Calculated maximum gap near the Fermi level, distance to the site's neighbours and change in volume per atom for germanium-doped crystals

VASP 6.6.1 was used to calculate the maximum gap near the Fermi level, distance to the site's neighbours and change in volume per atom of 11 germanium-doped crystals with PBEsol, and the results were entered in the table.

```
crystal     crystal structure                                                             defect  max. gap near the Fermi level (eV)  mean distance to neighbours (Å)  change in volume (%)
AlBN2                   P-4m2  Ge-doped, −1% biaxial strain in the (001) plane, cell of 32 atoms                               3.036                             1.84                   0.0
ScAl2GaN4               P-42m                                         Ge-doped, cell of 32 atoms                               2.716                             1.90                   0.7
Al2GaInO6                  Cm                                         Ge-doped, cell of 30 atoms                               2.033                             2.06                   2.4
ZnSnO3                    R3c                                         Ge-doped, cell of 40 atoms                               1.204                             1.95                  −1.9
AlInP2                  I-42d                                         Ge-doped, cell of 32 atoms                               0.865                             2.45                  −0.8
YSc2InN4                 Pmmm                                         Ge-doped, cell of 32 atoms                               0.644                             2.15                  −2.0
Al2GaBP4                 Pmm2                                         Ge-doped, cell of 32 atoms                               0.616                             2.43                   3.1
Al4SbAs2P                P3m1                                         Ge-doped, cell of 32 atoms                               0.615                             2.44                   0.6
Cd2SnO4                  Pbam                                         Ge-doped, cell of 28 atoms                               0.471                             1.96                  −2.3
Ga2HgTe4                  I-4                                         Ge-doped, cell of 35 atoms                               0.461                             2.70                   0.3
Al4GaSb3P2                R3m                                         Ge-doped, cell of 30 atoms                               0.368                             2.48                   0.5
```

Crystals with a larger distance to the site's neighbours tended to have a smaller maximum gap near the Fermi level. An exception was Ge-doped AlInP2: its distance to the site's neighbours of 2.45 Å was larger than the 1.96 Å of Ge-doped Cd2SnO4, yet its maximum gap near the Fermi level, 0.865 eV, was larger than that of Ge-doped Cd2SnO4, 0.471 eV. The distance to the site's neighbours ranged from 1.84 Å for Ge-doped AlBN2 to 2.70 Å for Ge-doped Ga2HgTe4.